**Distance to the site's neighbours, change in volume per atom and maximum gap near the Fermi level of germanium-doped crystals**

Each row holds one of 9 germanium-doped crystals, together with its distance to the site's neighbours, change in volume per atom and maximum gap near the Fermi level. The values come from PBEsol calculations run in the unnamed code.

```
crystal,crystal structure,defect,mean distance to neighbours (Å),change in volume (%),max. gap near the Fermi level (eV)
BaSrCd4P4,C2/m,"Ge-doped, cell of 30 atoms",2.69,0.726,0.5
Ga3AlAs4,P-4m2,"Ge-doped, +1% biaxial strain in the (001) plane, cell of 32 atoms",2.51,0.395,0.3
InP,zinc blende,"Ge-doped, cell of 54 atoms",2.42,-0.214,0.3
PbSb2S3O3,Cm,"Ge-doped, cell of 27 atoms",1.86,-0.691,0.7
Bi2O3,P31c,"Ge-doped, cell of 40 atoms",1.82,-0.700,0.4
LuVO4,I4_1/a,"Ge-doped, cell of 24 atoms",1.78,0.064,2.5
AlAgO2,Pna2_1,"Ge-doped, cell of 32 atoms",1.77,1.806,0.6
MgCN2,R-3m,"Ge-doped, cell of 64 atoms",1.75,3.463,2.0
Si2CN4,Aea2,"Ge-doped, cell of 28 atoms",1.66,-2.532,2.6
```

At the top end of the change in volume per atom range stands Ge-doped MgCN2 with 3.463 %. The bottom end is Ge-doped Si2CN4 with -2.532 %. Between change in volume per atom and maximum gap near the Fermi level there is no evident trend across the listed crystals.